For 9 crystals that contain chromium we calculated the formation energy, density of states at the Fermi level and net spin moment per atom with PBE, using VASP, and the results are collected in the table below. The mean atomic mass listed in the table is taken from the formula rather than from the calculations.

\begin{tabular}{lrrrr}
\hline
crystal & formation energy (eV/atom) & DOS at the Fermi level (states/eV per atom) & net moment per atom (μB) & mean atomic mass (u) \\
\hline
CrWSb2 (P-3m1) & 0.44 & 0.7 & 0.935 & 119.84 \\
CrSn2 (P6\_422) & 0.36 & 0.8 & 1.059 & 96.47 \\
NbCr2C3 (P-3m1) & -0.09 & 0.8 & 0.471 & 38.82 \\
Mn3CrTe4 (C2/m) & -0.12 & 0.5 & 0.107 & 90.90 \\
Cr2NiTe4 (C2/m) & -0.17 & 0.6 & 0.764 & 96.16 \\
ZrCr2N3 (Immm) & -0.86 & 0.2 & 0.877 & 39.54 \\
CsYCr2O6 (P4/mmm) & -2.10 & 0.3 & 0.400 & 42.18 \\
RbYCr2O6 (P4/mmm) & -2.20 & 0.3 & 0.400 & 37.44 \\
KYCr2O6 (P4/mmm) & -2.26 & 0.4 & 0.400 & 32.80 \\
\hline
\end{tabular}

The mean density of states at the Fermi level is 0.3 states/eV per atom among the 3 crystals that contain oxygen and 0.6 states/eV per atom among those that do not. On the whole, crystals with a higher density of states at the Fermi level also tend to have a higher formation energy, although the trend is not without exceptions. KYCr2O6 and ZrCr2N3 run against this tendency. Although the density of states at the Fermi level of KYCr2O6 is higher, 0.4 states/eV per atom as against 0.2 states/eV per atom, its formation energy (−2.26 eV/atom) is lower than that of ZrCr2N3 (−0.86 eV/atom). Calculations of this kind leave open whether every crystal here can be made, and some of them exist only on paper.